# Table of computed change in volume per atom, substitution energy and distance to the site's neighbours for point defects in crystals that contain indium

For 16 point defects in crystals that contain indium, the table reports the change in volume per atom, substitution energy and distance to the site's neighbours. All entries come from PET-OMat-S calculations that we run in UPET 0.3.1.

```
crystal       crystal structure                      defect  change in volume (%)  substitution energy (eV)  mean distance to neighbours (Å)
Mg4InSb                    R-3m  Ga-doped, cell of 24 atoms                  -2.4                      0.44                             2.82
In4Sb3As                   P3m1  Ru-doped, cell of 32 atoms                  -1.8                      1.95                             2.53
ScInN2                    P-3m1  Ge-doped, cell of 36 atoms                  -1.2                      0.32                             2.13
In7Au4Sn                  P-43m  Mg-doped, cell of 24 atoms                  -0.8                     -0.46                             2.84
AlGaIn2As2P2               Fmm2  Fe-doped, cell of 32 atoms                  -0.6                      1.94                             2.37
Al2GaIn3N6                 P3m1  Sc-doped, cell of 36 atoms                  -0.6                     -3.52                             2.08
YScIn2N4                   R-3m  Mg-doped, cell of 32 atoms                  -0.5                      2.75                             2.32
Ga5InBAs7                   R3m  Cd-doped, cell of 56 atoms                  -0.4                      0.46                             2.60
CuInS2                    I-42d  Ta-doped, cell of 32 atoms                  -0.3                      0.98                             2.36
YScInN3                    Imm2  Sn-doped, cell of 30 atoms                  -0.1                      0.47                             2.32
GaInSbAs                   P3m1  Sn-doped, cell of 36 atoms                   0.0                      0.55                             2.68
GaInAsN                    P3m1  Cd-doped, cell of 36 atoms                   0.0                      0.56                             2.38
GaInCdSe4                   I-4  Zn-doped, cell of 35 atoms                   0.0                      0.68                             2.49
GaIn3O6                      R3  Zr-doped, cell of 40 atoms                   0.4                     -4.69                             2.15
InAs                zinc blende  Sb-doped, cell of 32 atoms                   1.2                      1.33                             2.77
InN                 zinc blende   P-doped, cell of 32 atoms                   3.2                      0.37                             2.47
```

The table spans substitution energy values between -4.69 eV, for Zr-doped GaIn3O6, and 2.75 eV, for Mg-doped YScIn2N4. The substitution energy and the distance to the site's neighbours show no clear relation in this table.

We consider only neutral defects, and their energies use the pure elements as reference for added or removed atoms.